The following table holds 11 crystals of space group P-6m2. For each of them the elastic constant C12 and volume per atom were calculated with PET-OMat-S, and the program used was UPET 0.3.1.

\begin{tabular}{lrr}
\hline
crystal & C12 (GPa) & volume per atom (Å³) \\
\hline
Sc2Te2Se & 59.4 & 30.90 \\
Ta2Nb3P5 & 120.9 & 16.10 \\
Al6NiRu & 142.3 & 15.06 \\
V3Mn3SnPb & 69.4 & 14.78 \\
NiPd2PtGe2 & 188.8 & 14.75 \\
CoCuPt2 & 145.1 & 13.78 \\
LiTaNCl & 121.3 & 13.44 \\
Co2AsP & 159.1 & 12.92 \\
TaNi6Si4 & 146.5 & 11.99 \\
TaZnN2 & 142.5 & 10.75 \\
TaMo5N6 & 202.6 & 10.31 \\
\hline
\end{tabular}

The elastic constant C12 ranges from 59.4 GPa for Sc2Te2Se up to 202.6 GPa for TaMo5N6. On the whole, the volume per atom is smaller where the elastic constant C12 is higher, although this is a tendency and not a strict rule. NiPd2PtGe2 and TaZnN2 go against the tendency. Although the elastic constant C12 of NiPd2PtGe2 is higher (188.8 GPa versus 142.5 GPa), its volume per atom is larger than that of TaZnN2 (14.75 Å³ versus 10.75 Å³).